Minimum optical phonon frequency and transverse speed of sound of crystals that contain silicon

For 11 crystals that contain silicon, the table gives the minimum optical phonon frequency and transverse speed of sound as obtained from MACE-MPA-0 calculations carried out with MACE.

```
crystal     structure  min. optical phonon at Γ (cm⁻¹)  transverse speed of sound (km/s)
NbFeCoSi        F-43m                            195.6                               3.0
NbSi2GeO8          Pm                            138.1                               5.2
Nb6SiAs          Pm-3                            119.7                               3.3
CaLa2SiO6         R-3                             89.8                               2.9
Ni2Si3Ge        Pn-3m                             73.4                               2.8
Zr2SiPb        Pmn2_1                             62.3                               2.3
Hf2Si2SO7          Cm                             61.2                               3.1
Ta2NbSiC2       P-3m1                             52.1                               2.5
Li2HgSiSe4      I-42m                             41.0                               1.8
Si3SeO8            C2                             30.7                               3.5
ZrNi6Si6       P6/mmm                            -51.1                               4.1
```

No clear trend links the transverse speed of sound to the minimum optical phonon frequency among the entries listed. The minimum optical phonon frequency ranges from -51.1 cm⁻¹ for ZrNi6Si6 to 195.6 cm⁻¹ for NbFeCoSi. Averaged over the 4 crystals that contain niobium, the minimum optical phonon frequency is 126.4 cm⁻¹. For the remaining crystals the mean is 43.9 cm⁻¹. In the table, imaginary phonon frequencies are listed as negative numbers. Where one appears, the structure cannot be considered stable in this form. We should keep in mind that such calculations do not show whether every one of these crystals can be made. Some are known only on paper.